Listed: band gap and electron affinity of 9 films that contain arsenic, computed with HSE06@PBE in GPAW. The crystal structures had been relaxed with a different method, r2SCAN, before these calculations.

```
crystal          crystal structure    film  band gap (eV)  electron affinity (eV)
KAsF6(11-20)                   R-3  11.1 Å            8.0                     3.4
In4AsP3(010)                    Cm   4.2 Å            2.6                     3.3
AlInAs2(11-20)                 R3m   4.2 Å            2.4                     3.4
LiMgAs(110)           half-Heusler   4.4 Å            2.3                     2.7
GaAlAs2(11-20)                P3m1   8.0 Å            2.1                     3.6
AlGa3As3P(010)                  Cm   7.9 Å            1.7                     3.8
Al2GaAs3(010)                 Imm2  12.1 Å            1.7                     3.8
Al4AsP3(010)                    Cm   9.8 Å            1.7                     4.3
BaCd2As2(10-11)              P-3m1  10.4 Å            0.9                     3.8
```

Of all entries, Al4AsP3(010) has the largest electron affinity (4.3 eV) and LiMgAs(110) the smallest (2.7 eV). A tendency is seen: as the electron affinity rises, the band gap mostly falls.

Against this trend, the band gap of KAsF6(11-20) (8.0 eV) is larger than that of LiMgAs(110) (2.3 eV), even though the electron affinity of KAsF6(11-20) (3.4 eV) is larger than that of LiMgAs(110) (2.7 eV). Averaged over the 5 crystals that contain aluminium, the electron affinity is 3.8 eV. Over the remaining crystals it is 3.3 eV.